Degree of spin polarisation near the Fermi level, density of states near the Fermi level and net spin moment per atom in crystals of space group Pmm2 that contain platinum

The following table contains calculated degree of spin polarisation near the Fermi level, density of states near the Fermi level and net spin moment per atom for 14 crystals of space group Pmm2 that contain platinum. The calculations used PBE as implemented in VASP 6.6.1.

```
crystal      degree of spin polarisation (%)  DOS within 0.2 eV of the Fermi level (states/eV per atom)  net moment per atom (μB)
CoCuAuPt                                70.0                                                      0.916                     0.571
CoNiPt2                                 62.4                                                      1.158                     0.823
MnNi4PdPt2                              38.2                                                      1.331                     0.868
FeNi6Pt                                 72.6                                                      1.316                     0.879
MnCoPd3Pt3                              33.1                                                      1.129                     0.966
MnNi4Pt2Ru                               4.3                                                      1.231                     0.991
MnCoNi3Pt3                              55.0                                                      1.088                     1.103
Fe2Ni3Pd2Pt                             61.0                                                      0.845                     1.146
Fe2Ni2PdPt3                             55.8                                                      0.885                     1.160
FeNi2Pt                                 58.2                                                      0.842                     1.193
MnNi2Pt                                  1.7                                                      0.900                     1.222
Fe2CoNi2Pt3                             49.5                                                      0.661                     1.296
Mn3NiPdPt                               37.7                                                      0.479                     2.218
MnFe2Pt                                 19.0                                                      0.809                     2.300
```

A larger net spin moment per atom tends to accompany a lower density of states near the Fermi level, though not in every case. Contrary to this tendency, the density of states near the Fermi level of MnNi4Pt2Ru (1.231 states/eV per atom) is higher than that of CoCuAuPt (0.916 states/eV per atom), even though the net spin moment per atom of MnNi4Pt2Ru (0.991 μB) is larger than that of CoCuAuPt (0.571 μB). The tendency is also not followed by FeNi6Pt relative to CoNiPt2: with a larger net spin moment per atom (0.879 μB as opposed to 0.823 μB), FeNi6Pt has a higher density of states near the Fermi level (1.316 states/eV per atom as opposed to 1.158 states/eV per atom).

Whether each of these crystals can be prepared is not determined by such calculations. Some are known only as theoretical structures.